The table below gives the volume per atom and formation energy of 14 crystals of space group I4/mmm, calculated with MACE-MPA-0 in MACE 0.3.16. The mean atomic mass is not a result of the calculations. It follows directly from the formula.

| crystal | mean atomic mass (u) | volume per atom (Å³) | formation energy (eV/atom) |
|---|---|---|---|
| Ti3CN2 | 30.60 | 9.768 | -1.53 |
| Mg2ZnCdO4 | 36.30 | 10.937 | -1.97 |
| Na5Ag3O4 | 41.88 | 16.897 | -0.93 |
| Na5In3O4 | 43.62 | 17.367 | -1.03 |
| Mn5Co3 | 56.44 | 10.838 | -0.02 |
| Mn2FeCo5 | 57.55 | 11.584 | 0.02 |
| TaNb4N5 | 62.26 | 11.053 | -0.96 |
| Na5Au3O4 | 64.15 | 16.581 | -0.97 |
| Ba3Au2O6 | 81.99 | 17.566 | -1.57 |
| FePd3 | 93.78 | 14.745 | -0.10 |
| Hf3CN2 | 95.92 | 11.823 | -1.62 |
| Zr2Ag | 96.77 | 21.487 | -0.11 |
| Sn4PbSe5 | 107.69 | 28.174 | -0.46 |
| NdAu2Ge2 | 136.69 | 20.906 | -0.54 |

- The volume per atom is largest for Sn4PbSe5 and smallest for Ti3CN2, with values of 28.174 Å³ and 9.768 Å³.
- As a rule, the volume per atom is larger where the mean atomic mass is higher, though the trend is not strict.
- One exception is TaNb4N5. Its mean atomic mass of 62.26 u is higher than the 41.88 u of Na5Ag3O4, but its volume per atom, 11.053 Å³, is smaller than that of Na5Ag3O4, 16.897 Å³.
- The same kind of exception appears for Hf3CN2 and Na5In3O4. Of the two, Hf3CN2 has the higher mean atomic mass, 95.92 u against 43.62 u, but its volume per atom is smaller: 11.823 Å³ against 17.367 Å³ for Na5In3O4.
- Compare Hf3CN2 (mean atomic mass 95.92 u, volume per atom 11.823 Å³) with Zr2Ag (mean atomic mass 96.77 u, volume per atom 21.487 Å³): the first property is nearly equal, the second is not.